**Table of volume per atom, density and elastic constant C33: crystals that contain antimony**

For 14 crystals that contain antimony we calculated the volume per atom, density and elastic constant C33 with PET-OMAD-S in UPET. The values are set out in the following table. The mean atomic mass is not a calculated result: it follows directly from the chemical formula.

```json
[
  {"crystal": "Li2TaSbO6", "structure": "P4/m", "volume per atom (Å³)": 11.25, "mean atomic mass (u)": 41.3, "density (g/cm³)": 6.09, "C33 (GPa)": 454},
  {"crystal": "V6SbN2", "structure": "P312", "volume per atom (Å³)": 13.03, "mean atomic mass (u)": 50.6, "density (g/cm³)": 6.45, "C33 (GPa)": 302},
  {"crystal": "B3SbAsP", "structure": "P3m1", "volume per atom (Å³)": 14.26, "mean atomic mass (u)": 43.3, "density (g/cm³)": 5.05, "C33 (GPa)": 297},
  {"crystal": "Sc6AlB2Sb", "structure": "P4/mmm", "volume per atom (Å³)": 19.32, "mean atomic mass (u)": 44.0, "density (g/cm³)": 3.78, "C33 (GPa)": 193},
  {"crystal": "Al2BSb2As", "structure": "P3m1", "volume per atom (Å³)": 23.15, "mean atomic mass (u)": 63.9, "density (g/cm³)": 4.58, "C33 (GPa)": 150},
  {"crystal": "InCuAu2Sb", "structure": "P3m1", "volume per atom (Å³)": 19.71, "mean atomic mass (u)": 138.8, "density (g/cm³)": 11.69, "C33 (GPa)": 130},
  {"crystal": "Al3Ga2Sb4As", "structure": "R3m", "volume per atom (Å³)": 27.59, "mean atomic mass (u)": 78.2, "density (g/cm³)": 4.71, "C33 (GPa)": 101},
  {"crystal": "GaInSbAs", "structure": "R3m", "volume per atom (Å³)": 28.36, "mean atomic mass (u)": 95.3, "density (g/cm³)": 5.58, "C33 (GPa)": 97},
  {"crystal": "Al7SbAs6", "structure": "I-4m2", "volume per atom (Å³)": 23.71, "mean atomic mass (u)": 54.3, "density (g/cm³)": 3.80, "C33 (GPa)": 95},
  {"crystal": "Ga3In4Sb7", "structure": "R3m", "volume per atom (Å³)": 31.99, "mean atomic mass (u)": 108.6, "density (g/cm³)": 5.64, "C33 (GPa)": 84},
  {"crystal": "CdRuSbP", "structure": "R3m", "volume per atom (Å³)": 22.42, "mean atomic mass (u)": 91.6, "density (g/cm³)": 6.78, "C33 (GPa)": 74},
  {"crystal": "ZrZnSb2", "structure": "R3m", "volume per atom (Å³)": 30.59, "mean atomic mass (u)": 100.0, "density (g/cm³)": 5.43, "C33 (GPa)": 73},
  {"crystal": "SrGaSb", "structure": "R3", "volume per atom (Å³)": 29.94, "mean atomic mass (u)": 93.0, "density (g/cm³)": 5.16, "C33 (GPa)": 65},
  {"crystal": "K3Sb", "structure": "P6_3/mmc", "volume per atom (Å³)": 41.67, "mean atomic mass (u)": 59.8, "density (g/cm³)": 2.38, "C33 (GPa)": 27}
]
```

The highest elastic constant C33 belongs to Li2TaSbO6 (454 GPa) and the lowest to K3Sb (27 GPa). On the whole, crystals with a larger volume per atom have a lower elastic constant C33. Compare Al3Ga2Sb4As with CdRuSbP: volume per atom 27.59 Å³ against 22.42 Å³, elastic constant C33 101 GPa against 74 GPa. Here the larger volume per atom comes with a higher elastic constant C33, contrary to the tendency.